**Table of transverse speed of sound and Poisson's ratio for crystals of space group Pmm2**

We calculated the transverse speed of sound and Poisson's ratio of 14 crystals of space group Pmm2 with PBEsol, using VASP 6.6.1. The table collects the results.

```
crystal       transverse speed of sound (km/s)  Poisson's ratio
Al2In2Sb3As                                2.3           0.2863
AlGaIn2SbAs3                               2.4           0.2799
Zn3HgSe2S2                                 2.1           0.3320
Ta2WMoC4                                   3.8           0.2612
ScZrTaV                                    2.2           0.3504
AlGaIn2As3P                                2.6           0.2775
Al2Ga2BiSb3                                2.2           0.2730
TiAl3                                      4.5           0.2348
BAsC2                                      6.4           0.1554
Hg4Te3S                                    1.3           0.3598
MgZnTeSe                                   2.0           0.3358
AlIn5As6                                   2.3           0.2926
In4As3P                                    2.2           0.2983
TlCuSeS                                    1.7           0.3557
```

Crystals with a higher Poisson's ratio mostly have a lower transverse speed of sound. Al2Ga2BiSb3 and Al2In2Sb3As are one counterexample. The Poisson's ratio of Al2In2Sb3As (0.2863) is higher than that of Al2Ga2BiSb3 (0.2730), but the transverse speed of sound of Al2In2Sb3As (2.3 km/s) is higher than that of Al2Ga2BiSb3 (2.2 km/s). A further exception is ScZrTaV compared with Zn3HgSe2S2. By Poisson's ratio, ScZrTaV comes out ahead with 0.3504 against 0.3320. Its transverse speed of sound is nonetheless higher, 2.2 km/s against 2.1 km/s. The transverse speed of sound ranges from 1.3 km/s for Hg4Te3S up to 6.4 km/s for BAsC2.